# Crystals of space group Cmmm: density and minimum optical phonon frequency

Each row of the table belongs to one of 7 crystals of space group Cmmm and gives density and minimum optical phonon frequency, calculated with r2SCAN in VASP.

```
crystal  density (g/cm³)  min. optical phonon at Γ (cm⁻¹)
NbW                 13.7                            168.9
HfSiO4               7.4                            152.9
TiGeO4               5.1                            143.6
ZrSi                 5.4                            115.5
TaAl3                6.7                             46.9
InMoO4               6.3                            -52.2
ScNbO4               4.7                           -126.6
```

At the top of the range, NbW reaches a density of 13.7 g/cm³. At the bottom stands ScNbO4 with 4.7 g/cm³. A tendency is clear: where the density is higher, the minimum optical phonon frequency is mostly higher too. Against the trend, the minimum optical phonon frequency of TaAl3 (46.9 cm⁻¹) is lower than that of TiGeO4 (143.6 cm⁻¹), even though the density of TaAl3 is higher, 6.7 g/cm³ against 5.1 g/cm³. The 4 crystals that contain oxygen have a mean density of 5.9 g/cm³, the others one of 8.6 g/cm³. In the phonon table, a negative frequency stands for an imaginary one. Any such entry means that the structure is not stable in this form.